**Computed values of band gaps: crystals of space group C2/m**

This table contains calculated band gaps for 10 crystals of space group C2/m. Method: HSE06. Program: VASP. Structures: relaxed with PBEsol prior to the calculations reported here. The mean atomic mass derives from the composition alone and was not part of the calculations.

| crystal | mean atomic mass (u) | band gap (eV) |
|---|---|---|
| Mg3ZnF8 | 24.2 | 8.26 |
| Mg3CdF8 | 28.1 | 7.55 |
| Sc2Si2O7 | 23.5 | 6.46 |
| Mg3HgF8 | 35.5 | 5.40 |
| BaZr2O5 | 50.0 | 4.65 |
| TiMoN2O2 | 34.0 | 2.59 |
| K4AgAuP2 | 65.4 | 1.68 |
| Bi4BrNO4 | 99.4 | 1.24 |
| Si2Ge | 42.9 | 1.12 |
| NbAs2 | 80.9 | 0.00 |

Of all entries, Mg3ZnF8 has the largest band gap, 8.26 eV, and NbAs2 the smallest band gap, 0.00 eV. A larger band gap mostly goes with a lower mean atomic mass in this set. The tendency does not hold in every case. Compare K4AgAuP2 and Si2Ge: the former has the larger band gap (1.68 eV against 1.12 eV), but its mean atomic mass is higher (65.4 u against 42.9 u). Averaged over the 3 crystals that contain magnesium, the band gap is 7.07 eV. Over the others it is 2.53 eV. Along the series Mg3ZnF8 8.26 eV, Mg3CdF8 7.55 eV, Mg3HgF8 5.40 eV, the band gap decreases at each step down the group.